## Crystals of two elements: band gaps

Below you will find 11 crystals of two elements. Their band gaps were computed with LDA+SOC in GPAW 26.7.0. The geometries come from an earlier relaxation with r2SCAN+D3(BJ). The mean atomic mass does not come out of the calculations but follows from the chemical formula.

```
crystal,mean atomic mass (u),band gap (eV)
BeBr2 (Ibam),56.3,4.9
YI (P-3m1),107.9,0.0
BeCl2 (Ibam),26.6,6.1
NbSe2 (P-6m2),83.6,0.0
GaSe (R3m),74.3,0.7
HBr (Cmc2_1),40.5,4.2
AlSe (R3m),53.0,1.1
In2Te3 (R-3m),122.5,0.0
TeO2 (Aea2),53.2,0.0
HBr (I4mm),40.5,3.6
MgI2 (CdI2 type),92.7,3.0
```

Averaged over the 3 crystals that contain bromine, the band gap is 4.2 eV, compared with 1.4 eV for the rest. Crystals with a higher mean atomic mass tend to have a smaller band gap, though not in every case. Compare MgI2 with TeO2: MgI2 has a higher mean atomic mass (92.7 u versus 53.2 u), and still its band gap of 3.0 eV is larger than the 0.0 eV of TeO2.